### Point defects in crystals that contain aluminium: outward shift of the neighbours, maximum shift of a host atom and gap between filled and empty levels

The following table gives outward shift of the neighbours, maximum shift of a host atom and gap between filled and empty levels for 10 point defects in crystals that contain aluminium. These are calculated values, obtained with VASP 6.6.1 at the PBEsol level.

| crystal | crystal structure | defect | mean outward shift of neighbours (Å) | max. shift of a host atom (Å) | gap between filled and empty levels (eV) |
|---|---|---|---|---|---|
| Al2BiSb | Pm | Sb-on-Al antisite (site 6 of 6), cell of 24 atoms | 0.2 | 0.33 | 0.00 |
| Al3InSb4 | Amm2 | Al-on-In antisite, cell of 32 atoms | -0.1 | 0.12 | 0.90 |
| AlSb | wurtzite | Al-on-Sb antisite, +0.8% biaxial strain in the (0001) plane, cell of 36 atoms | -0.1 | 0.10 | 0.00 |
| Al2GaInN4 | I-4 | In-on-Ga antisite, cell of 32 atoms | 0.1 | 0.15 | 1.97 |
| Y2AlInN4 | R3m | Al-on-In antisite, cell of 32 atoms | -0.1 | 0.47 | 0.90 |
| AlGa3Sb2As2 | Pmm2 | Sb-on-Al antisite (next to 4 Sb), cell of 32 atoms | 0.2 | 0.37 | 0.00 |
| AlInSbAs | P3m1 | In vacancy (next to 4 As), cell of 35 atoms | -0.3 | 0.37 | 0.00 |
| Al2GaAsP2 | P3m1 | As-on-Ga antisite, cell of 24 atoms | 0.1 | 0.12 | 0.00 |
| AlGaCu2O4 | P-3m1 | Cu vacancy, −1.2% biaxial strain in the (0001) plane, cell of 31 atoms | 0.0 | 0.05 | 0.00 |
| ScAlGaInO6 | R3 | In-on-Al antisite, cell of 40 atoms | 0.2 | 0.22 | 3.03 |

For maximum shift of a host atom, the extremes are the Al-on-In antisite in Y2AlInN4 at 0.47 Å and the Cu vacancy in AlGaCu2O4 at 0.05 Å, the former being the largest and the latter the smallest in the table. No clear trend links gap between filled and empty levels with maximum shift of a host atom across these crystals.